# Worked example: band gaps of crystals that contain oxygen

Let us work through a set of 11 crystals that contain oxygen. Their band gaps were calculated with SIESTA at the PBE+D3 level and are listed below. Keep in mind that the geometries come from an earlier relaxation with PBEsol. Unlike the other columns, the mean atomic mass was not calculated with the method above but worked out from the formula.

| crystal | structure | mean atomic mass (u) | band gap (eV) |
|---|---|---|---|
| SiO2 | Cc | 20.03 | 5.9 |
| Mg3Al2O6 | R3m | 20.26 | 3.6 |
| Al2O3 | C2/m | 20.39 | 4.6 |
| SiGeO4 | P-42_1m | 27.45 | 2.7 |
| MgZnO2 | P4/mmm | 30.42 | 1.7 |
| ZnCdSi2O6 | Cm | 33.00 | 1.4 |
| GaCuO2 | Pna2_1 | 41.32 | 0.2 |
| MgZn2CdO4 | P3m1 | 41.43 | 0.6 |
| AlInCu2O4 | P-6m2 | 41.61 | 0.6 |
| In2Cd3GeO8 | Cm | 54.82 | 0.4 |
| CdO | P4_2/mnm | 64.20 | 0.0 |

If we sort by band gap, SiO2 comes out on top with 5.9 eV and CdO ends up last with 0.0 eV. Now compare band gap with mean atomic mass. On the whole, the crystals with a larger band gap are the ones whose mean atomic mass is lower. A departure from this is found for AlInCu2O4 and GaCuO2. Although the band gap of AlInCu2O4 is larger (0.6 eV versus 0.2 eV), its mean atomic mass is higher (41.61 u versus 41.32 u). If we pick out the 4 crystals that contain cadmium, their mean band gap is 0.6 eV, compared with 2.8 eV for the remaining ones.